The table lists elastic constant C44, longitudinal speed of sound, Poisson's ratio and Young's modulus for 12 crystals of three elements, calculated with HSEsol in the unnamed code.

```json
[
  {"crystal": "Y3ZnN (Pm-3m)", "C44 (GPa)": 67.01, "longitudinal speed of sound (km/s)": 5.8, "Poisson's ratio": 0.192, "Young's modulus (GPa)": 166.2},
  {"crystal": "SrNiF6 (R-3m)", "C44 (GPa)": 31.14, "longitudinal speed of sound (km/s)": 4.7, "Poisson's ratio": 0.316, "Young's modulus (GPa)": 70.1},
  {"crystal": "MgScCu2 (Heusler)", "C44 (GPa)": 50.74, "longitudinal speed of sound (km/s)": 5.2, "Poisson's ratio": 0.302, "Young's modulus (GPa)": 100.7},
  {"crystal": "Y3CdN (Pm-3m)", "C44 (GPa)": 73.19, "longitudinal speed of sound (km/s)": 5.6, "Poisson's ratio": 0.194, "Young's modulus (GPa)": 168.9},
  {"crystal": "CuPd2Sn (P4/mmm)", "C44 (GPa)": 69.79, "longitudinal speed of sound (km/s)": 4.7, "Poisson's ratio": 0.349, "Young's modulus (GPa)": 151.4},
  {"crystal": "InAuSn (half-Heusler)", "C44 (GPa)": 19.81, "longitudinal speed of sound (km/s)": 3.2, "Poisson's ratio": 0.385, "Young's modulus (GPa)": 54.7},
  {"crystal": "HfZn3Ga3 (R-3m)", "C44 (GPa)": 40.22, "longitudinal speed of sound (km/s)": 4.5, "Poisson's ratio": 0.249, "Young's modulus (GPa)": 134.8},
  {"crystal": "ZrNbC2 (P-3m1)", "C44 (GPa)": 239.96, "longitudinal speed of sound (km/s)": 8.9, "Poisson's ratio": 0.198, "Young's modulus (GPa)": 531.3},
  {"crystal": "InCuSn (half-Heusler)", "C44 (GPa)": 25.74, "longitudinal speed of sound (km/s)": 3.7, "Poisson's ratio": 0.334, "Young's modulus (GPa)": 72.7},
  {"crystal": "Y3MgN (Pm-3m)", "C44 (GPa)": 61.49, "longitudinal speed of sound (km/s)": 5.7, "Poisson's ratio": 0.231, "Young's modulus (GPa)": 125.9},
  {"crystal": "HfZn3Al3 (R-3m)", "C44 (GPa)": 44.26, "longitudinal speed of sound (km/s)": 5.2, "Poisson's ratio": 0.235, "Young's modulus (GPa)": 141.3},
  {"crystal": "ZrTaC2 (P-3m1)", "C44 (GPa)": 249.11, "longitudinal speed of sound (km/s)": 7.6, "Poisson's ratio": 0.201, "Young's modulus (GPa)": 542.3}
]
```

A higher Poisson's ratio mostly goes with a lower longitudinal speed of sound. This does not hold for ZrNbC2 and Y3ZnN. Although ZrNbC2 has the higher Poisson's ratio (0.198 against 0.192), its longitudinal speed of sound of 8.9 km/s is higher than the 5.8 km/s of Y3ZnN.